Calculated surface energy and work function of films with (001) faces that contain silicon

Calculations with r2SCAN in the unnamed plane-wave code supply the surface energy and work function of 9 films with (001) faces that contain silicon, and these values make up the table below.

| crystal | crystal structure | film | surface energy (J/m²) | work function (eV) |
|---|---|---|---|---|
| Si2C(001) | Fd-3m | 10.1 Å | 0.57 | 4.4 |
| SrSi2(001) | P4_332 | 4.9 Å | 0.90 | 3.3 |
| PtSi(001) | Pnma | 12.0 Å | 1.61 | 4.8 |
| TiSi2(001) | Fddd | 6.4 Å | 2.03 | 3.8 |
| NiSi(001) | Pnma | 11.2 Å | 2.04 | 4.5 |
| Ti2MoSi6(001) | C222 | 6.5 Å | 2.05 | 3.6 |
| RuSi(001) | P2_13 | 21.3 Å | 2.28 | 4.6 |
| HfTa2Si6(001) | C222 | 6.6 Å | 2.49 | 4.1 |
| TiSi(001) | Pnma | 7.4 Å | 2.58 | 4.1 |

In this table, the surface energy and the work function show no clear relation to each other. The surface energy is highest for TiSi(001), which reaches 2.58 J/m², and lowest for Si2C(001), which has 0.57 J/m².